### Comparing effective hole mass, density and effective electron mass across crystals that contain gallium

The effective hole mass, density and effective electron mass shown below were not measured but calculated, with LDA in CP2K 2026.2, for 13 crystals that contain gallium.

```
crystal             hole mass (mₑ)  density (g/cm³)  electron mass (mₑ)
Al3Ga4Sb7 (R3m)              0.083            5.127               0.035
GaB5P3N3 (Amm2)              0.141            2.850               0.142
GaAlAs2 (P-4m2)              0.158            4.596               0.074
Ga2B2AsN3 (P-6m2)            0.165            4.276               0.163
AlGaIn2P4 (Pm)               0.200            4.189               0.124
ScAl2Ga3As6 (P31m)           0.266            4.533               0.080
GaB2PN2 (P3m1)               0.380            4.376               0.403
Ga4TeSeS2 (Pm)               0.511            4.641               0.349
AlGaIn2S6 (R3)               0.619            4.462               0.105
YGa5N6 (P3m1)                0.631            5.944               0.185
YScGa2N4 (R-3m)              0.688            6.329               0.432
Al2GaN3 (I4/mmm)             0.715            5.406               0.466
GaInO3 (Cm)                  1.765            6.563               0.183
```

The density and the effective hole mass generally go up together here: where the density is higher, the effective hole mass is usually larger too. Not every pair follows the trend, however. Al3Ga4Sb7 has a higher density than GaB2PN2, with 5.127 g/cm³ compared with 4.376 g/cm³, but its effective hole mass of 0.083 mₑ is smaller than the 0.380 mₑ of GaB2PN2. If we sort the table by density, GaInO3 comes out on top with 6.563 g/cm³, and GaB5P3N3 sits at the bottom with 2.850 g/cm³. Among the crystals listed, 3 contain phosphorus. Their density averages 3.805 g/cm³, compared with 5.188 g/cm³ for the others. It is common for LDA to give slightly smaller volumes than measured, which in turn makes the densities slightly too high.